### Band gap and shear modulus for crystals of space group P-43m that contain oxygen

Calculated values of band gap and shear modulus are reported here for 11 crystals of space group P-43m that contain oxygen. They were obtained with VASP 6.6.1 at the PBE level.

| crystal | band gap (eV) | shear modulus (GPa) |
|---|---|---|
| Ag4SO | 0.73 | 1 |
| Cu4SO | 1.14 | 4 |
| ZnCd3O4 | 0.00 | 22 |
| Zn3CdO4 | 0.29 | 33 |
| Zn4S3O | 1.06 | 34 |
| Zn4SO3 | 0.42 | 38 |
| Hf3SnO8 | 3.81 | 40 |
| MgZn3O4 | 1.27 | 42 |
| Mg3ZnO4 | 2.65 | 46 |
| Hf3TiO8 | 3.36 | 52 |
| Hf3SiO8 | 4.25 | 90 |

Across the table, the shear modulus is highest for Hf3SiO8 (90 GPa) and lowest for Ag4SO (1 GPa). There is a broad tendency for the shear modulus to increase with the band gap: entries with a larger band gap mostly show a higher shear modulus. A comparison of Cu4SO and Zn4SO3 runs against this tendency. Cu4SO has the larger band gap of the two (1.14 eV against 0.42 eV), while its shear modulus (4 GPa) is lower than that of Zn4SO3 (38 GPa). Averaged over the 3 crystals that contain hafnium, the shear modulus is 61 GPa. For the other crystals the average is 28 GPa.